For 11 crystals of two elements, the volumes per atom were calculated with BLYP in GPAW. The values are collected in the following table. The mean atomic mass in the table is not a calculated result but follows directly from the chemical formula.

\begin{tabular}{lrrr}
\hline
crystal & structure & mean atomic mass (u) & volume per atom (Å³) \\
\hline
AlN & wurtzite & 20.49 & 10.81 \\
MgSi & P4/mmm & 26.20 & 18.54 \\
AlCl & rock salt & 31.22 & 31.57 \\
ZnS & wurtzite & 48.72 & 21.15 \\
GaP & wurtzite & 50.35 & 22.28 \\
ScGe & Cmcm & 58.79 & 20.13 \\
ScAs & rock salt & 59.94 & 21.48 \\
AlRu & CsCl type & 64.03 & 14.02 \\
HfC & rock salt & 95.25 & 12.96 \\
NbRh & P4/mmm & 97.91 & 16.55 \\
PbTe & CsCl type & 167.40 & 34.88 \\
\hline
\end{tabular}

The volume per atom ranges from 10.81 Å³ for AlN to 34.88 Å³ for PbTe. No clear trend connects the volume per atom with the mean atomic mass among these crystals.